## Results for oxygen interstitials in crystals that contain oxygen: maximum shift of a host atom, defect formation energy and maximum gap near the Fermi level

So far I have finished 10 oxygen interstitials in crystals that contain oxygen. The table shows their maximum shift of a host atom, defect formation energy and maximum gap near the Fermi level, all calculated with PBEsol in VASP.

| crystal | crystal structure | defect | max. shift of a host atom (Å) | defect formation energy (eV) | max. gap near the Fermi level (eV) |
|---|---|---|---|---|---|
| MgZn4CdO6 | Cm | O interstitial, cell of 25 atoms | 0.844 | 1.5 | 0.820 |
| SiGeO4 | Cmmm | O interstitial, +2% biaxial strain in the (001) plane, cell of 25 atoms | 0.690 | 3.5 | 2.706 |
| MgGeO3 | R32 | O interstitial, cell of 41 atoms | 0.703 | 2.0 | 2.947 |
| AlGaO3 | Cm | O interstitial, cell of 31 atoms | 0.361 | 1.9 | 3.198 |
| Si3SnO8 | Cmmm | O interstitial, cell of 25 atoms | 0.699 | 2.6 | 3.454 |
| HfO2 | Pca2_1 | O interstitial, cell of 25 atoms | 0.674 | 7.2 | 3.505 |
| ZrO2 | rutile | O interstitial, cell of 25 atoms | 0.710 | 6.2 | 3.645 |
| Li14P2N6O3 | P-3 | O interstitial, cell of 26 atoms | 0.589 | −1.0 | 3.818 |
| Zr2SiGeO8 | I-4 | O interstitial, cell of 25 atoms | 0.970 | 2.0 | 3.866 |
| LiSiBO4 | I-4 | O interstitial, cell of 36 atoms | 0.391 | 2.1 | 4.186 |

As far as these results go, there is no clear link between maximum gap near the Fermi level and maximum shift of a host atom. I compared the O interstitial in Li14P2N6O3 and the O interstitial in Zr2SiGeO8, whose maximum gap near the Fermi level is almost the same at 3.818 eV and 3.866 eV. Their maximum shift of a host atom, however, is clearly different, 0.589 Å for the first and 0.970 Å for the second. I find the largest maximum gap near the Fermi level for the O interstitial in LiSiBO4, at 4.186 eV, and the smallest maximum gap near the Fermi level for the O interstitial in MgZn4CdO6, at 0.820 eV. The defects are neutral, and their energies are for atoms exchanged with the pure elements.